Results for crystals of space group P4/mmm that contain sulfur: lattice parameter a and density

Here we turn to 9 crystals of space group P4/mmm that contain sulfur. Their lattice parameter a and density, as listed in the table, come from calculations with PBEsol performed in SIESTA. The column for mean atomic mass stands apart from the others, being derived from the formula rather than calculated.

```
crystal    a (Å)  density (g/cm³)  mean atomic mass (u)
SnPbSeS   4.2213            6.802                   109
SnPb3S4   4.1660            7.030                   109
HfPbSO2   4.0990            8.699                    90
CaZrSO2   4.0729            3.797                    39
MgPbSeS   4.0539            5.924                    86
TaNbS2F4  4.0531            4.480                    52
CaHfSO2   4.0498            5.629                    57
TiPbSO2   3.9335            7.010                    64
CaTiSO2   3.8561            3.481                    30
```

Broadly speaking, mean atomic mass and lattice parameter a move together: the crystals whose mean atomic mass is higher mostly show a larger lattice parameter a. The tendency is not without exceptions. Thus TiPbSO2 has a higher mean atomic mass than CaZrSO2 (64 u against 39 u), yet its lattice parameter a is smaller: 3.9335 Å compared with 4.0729 Å. Of the crystals listed, SnPbSeS has the largest lattice parameter a, at 4.2213 Å, and CaTiSO2 the smallest, at 3.8561 Å. Down the group, the lattice parameter a changes direction along the way: CaTiSO2 3.8561 Å, CaZrSO2 4.0729 Å, CaHfSO2 4.0498 Å.